Change in volume per atom and distance to the site's neighbours for a set of point defects in crystals that contain gallium

The following 12 point defects in crystals that contain gallium are listed with their change in volume per atom and distance to the site's neighbours, as calculated with r2SCAN in the unnamed program.

| crystal | crystal structure | defect | change in volume (%) | mean distance to neighbours (Å) |
|---|---|---|---|---|
| Th2GaH4 | I4/mcm | Sn-doped, cell of 42 atoms | 1.1 | 3.211 |
| GaIn | CsCl type | Zn-doped, cell of 32 atoms | -0.5 | 3.008 |
| GaMo2C | P6_3/mmc | Sn-doped, cell of 32 atoms | 1.5 | 2.954 |
| Ti3Ga | P6_3/mmc | Pb-doped, cell of 24 atoms | 2.4 | 2.913 |
| GaIn2Sb3 | P3m1 | Mg-doped, cell of 24 atoms | 0.9 | 2.797 |
| MnGaGe | P4/nmm | Zn-doped, cell of 24 atoms | -0.7 | 2.720 |
| GaInSe3 | R3c | 12.5% Ge | 0.6 | 2.697 |
| Ga5Ni | I4/mcm | Mn-doped, cell of 24 atoms | 0.6 | 2.530 |
| Al5GaAs2P4 | P3m1 | 20% Zn | -0.5 | 2.437 |
| Ga2AsP | Pm | Ge-doped, cell of 24 atoms | 0.1 | 2.425 |
| AlGaIn2O6 | P-6m2 | Zn-doped, cell of 30 atoms | -1.5 | 2.107 |
| Al2GaB2N5 | R3m | Si-doped, cell of 40 atoms | -0.8 | 1.735 |

Crystals with a larger distance to the site's neighbours tend to have a larger change in volume per atom as well. One counterexample is Zn-doped GaIn, whose distance to the site's neighbours of 3.008 Å is larger than that of Mg-doped GaIn2Sb3 (2.797 Å), although its change in volume per atom, -0.5 %, is smaller than the 0.9 % of Mg-doped GaIn2Sb3. Zn-doped MnGaGe is another exception: it has the larger distance to the site's neighbours (2.720 Å against 2.425 Å for Ge-doped Ga2AsP), yet its change in volume per atom is smaller, at -0.7 % compared with 0.1 %. Of the crystals listed, 3 contain aluminium. Their mean distance to the site's neighbours is 2.093 Å, while that of the others is 2.806 Å. Although their distance to the site's neighbours is almost identical, at 3.008 Å for Zn-doped GaIn and 2.954 Å for Sn-doped GaMo2C, the two differ clearly in change in volume per atom, with -0.5 % and 1.5 %. Among these crystals, the distance to the site's neighbours is largest for Sn-doped Th2GaH4 and smallest for Si-doped Al2GaB2N5, at 3.211 Å and 1.735 Å respectively.